On the Poisson's ratio, Debye temperature and maximum zone-centre phonon frequency without LO shift of crystals that contain magnesium

Using UPET with PET-OMAD-S, we computed Poisson's ratio, Debye temperature and maximum zone-centre phonon frequency without LO shift for 16 crystals that contain magnesium. The values follow.

\begin{tabular}{lrrr}
\hline
crystal & Poisson's ratio & elastic Debye temperature (K) & max. phonon at Γ, no LO shift (cm⁻¹) \\
\hline
MgAuSb (half-Heusler) & 0.3539 & 194.9 & 196.9 \\
LuMg (CsCl type) & 0.2862 & 213.6 & 223.9 \\
SrMg2 (P6\_3/mmc) & 0.2796 & 239.9 & 236.0 \\
Mg6TeSe3S2 (C2) & 0.3597 & 244.3 & 324.4 \\
MgCu2GeSe4 (I-4) & 0.3353 & 252.9 & 289.2 \\
MgZrGaRu (F-43m) & 0.3712 & 291.5 & 277.6 \\
NaMgAs (P4/nmm) & 0.2575 & 292.5 & 309.1 \\
Mg2VGaP4 (I-4) & 0.3833 & 298.1 & 420.7 \\
MgAlSi (P4/nmm) & 0.3557 & 358.7 & 344.2 \\
MgAgN (Pnma) & 0.3223 & 392.0 & 458.7 \\
Mg2VInO6 (Cc) & 0.3520 & 405.3 & 821.0 \\
Mg2ZnGe3S6 (P2/m) & 0.2593 & 416.3 & 294.7 \\
Mg2Pd3O8 (P6\_3mc) & 0.3229 & 453.9 & 661.6 \\
MgSnN2 (P3m1) & 0.2902 & 472.4 & 657.4 \\
MgGeO3 (R-3) & 0.2688 & 680.6 & 682.2 \\
MgNiO3 (R-3) & 0.2796 & 690.1 & 667.5 \\
\hline
\end{tabular}

- The maximum zone-centre phonon frequency without LO shift spans from 196.9 cm⁻¹ for MgAuSb to 821.0 cm⁻¹ for Mg2VInO6.
- A higher Debye temperature mostly goes with a higher maximum zone-centre phonon frequency without LO shift.
- Compared with Mg2VGaP4, Mg2ZnGe3S6 has a higher Debye temperature (416.3 K, 298.1 K) and still a lower maximum zone-centre phonon frequency without LO shift (294.7 cm⁻¹, 420.7 cm⁻¹).
- Mean maximum zone-centre phonon frequency without LO shift: 708.1 cm⁻¹ for the 4 crystals that contain oxygen, 336.1 cm⁻¹ for the others.